I calculated the work function and density of states near the Fermi level of 12 films with (0001) faces with LDA. The program used was Quantum ESPRESSO. The results are collected in the table. These calculations start from structures that had already been relaxed with PBE.

\begin{tabular}{lrrrr}
\hline
crystal & crystal structure & film & work function (eV) & DOS within 0.2 eV of the Fermi level (states/eV per atom) \\
\hline
Ti2O3(0001) & R-3c & 4.7 Å & 3.76 & 0.65 \\
In(0001) & – & 14 Å, In at the surface & 4.15 & 0.59 \\
NbSi2(0001) & – & 13 Å, Nb at the surface & 4.31 & 0.69 \\
TaSiGe(0001) & P3\_212 & 13.4 Å & 4.59 & 0.63 \\
FeTc(0001) & – & 9 Å, Fe at the surface & 4.82 & 1.93 \\
Tc(0001) & – & 9 Å, Tc at the surface & 4.99 & 0.73 \\
FeCo2(0001) & CdI2 type & 12.3 Å & 5.30 & 1.31 \\
ReTc(0001) & – & 9 Å, Re at the surface & 5.35 & 0.76 \\
Ru(0001) & – & 9 Å, Ru at the surface & 5.39 & 1.26 \\
TcW(0001) & – & 9 Å, W at the surface & 5.48 & 1.16 \\
Rh(0001) & hcp & 8.8 Å & 5.65 & 2.08 \\
PtRu(0001) & – & 9 Å, Pt at the surface & 5.79 & 0.98 \\
\hline
\end{tabular}

Of all crystals in the table, PtRu(0001) has the largest work function, at 5.79 eV. Ti2O3(0001) has the smallest work function, at 3.76 eV. In most cases, a higher density of states near the Fermi level goes with a larger work function.

One exception can be seen when FeTc(0001) is compared with PtRu(0001). FeTc(0001) has the higher density of states near the Fermi level, 1.93 states/eV per atom against 0.98 states/eV per atom. But its work function is smaller, 4.82 eV against 5.79 eV. Likewise, FeCo2(0001) and TcW(0001) go against the tendency. The density of states near the Fermi level is higher for FeCo2(0001) (1.31 states/eV per atom) than for TcW(0001) (1.16 states/eV per atom). The work function of FeCo2(0001) (5.30 eV) is nevertheless smaller than that of TcW(0001) (5.48 eV).